The table below lists the volume per atom, density and formation energy of 9 crystals of three elements, as they were calculated with MACE-MPA-0 in MACE. Unlike the other columns, the mean atomic mass was not calculated but taken from the chemical formula.

```json
[
  {"crystal": "ScAl2P3 (P-6m2)", "mean atomic mass (u)": 32.0, "volume per atom (Å³)": 16.9, "density (g/cm³)": 3.137, "formation energy (eV/atom)": -0.678},
  {"crystal": "Cs3TaO8 (I-42m)", "mean atomic mass (u)": 59.0, "volume per atom (Å³)": 20.0, "density (g/cm³)": 4.902, "formation energy (eV/atom)": -1.615},
  {"crystal": "LaIrSi3 (I4mm)", "mean atomic mass (u)": 83.1, "volume per atom (Å³)": 18.3, "density (g/cm³)": 7.530, "formation energy (eV/atom)": -0.866},
  {"crystal": "Cd6TeSe5 (Cm)", "mean atomic mass (u)": 99.7, "volume per atom (Å³)": 31.3, "density (g/cm³)": 5.290, "formation energy (eV/atom)": -0.608},
  {"crystal": "MgZn3O4 (Cmc2_1)", "mean atomic mass (u)": 35.6, "volume per atom (Å³)": 12.3, "density (g/cm³)": 4.787, "formation energy (eV/atom)": -1.874},
  {"crystal": "Co2PtRh (P2/m)", "mean atomic mass (u)": 104.0, "volume per atom (Å³)": 13.7, "density (g/cm³)": 12.558, "formation energy (eV/atom)": 0.150},
  {"crystal": "Ta4GaSe8 (F-43m)", "mean atomic mass (u)": 109.6, "volume per atom (Å³)": 22.5, "density (g/cm³)": 8.106, "formation energy (eV/atom)": -0.781},
  {"crystal": "ScBiO3 (Cc)", "mean atomic mass (u)": 60.4, "volume per atom (Å³)": 14.3, "density (g/cm³)": 7.008, "formation energy (eV/atom)": -2.521},
  {"crystal": "BaLi2Si (Pmmn)", "mean atomic mass (u)": 44.8, "volume per atom (Å³)": 24.9, "density (g/cm³)": 2.988, "formation energy (eV/atom)": -0.276}
]
```

The highest density in the table was that of Co2PtRh, 12.558 g/cm³, and the lowest was that of BaLi2Si, 2.988 g/cm³. The density and the mean atomic mass went largely together: a higher density usually came with a higher mean atomic mass.

One exception was ScAl2P3: its density was higher than that of BaLi2Si (3.137 g/cm³ against 2.988 g/cm³), yet its mean atomic mass, 32.0 u, was lower than the 44.8 u of BaLi2Si. BaLi2Si was the less dense of the two even though its atoms were heavier. The reason was the room they took up: the volume per atom was 24.9 Å³, against 16.9 Å³ for ScAl2P3, and density is the mean atomic mass divided by the volume per atom.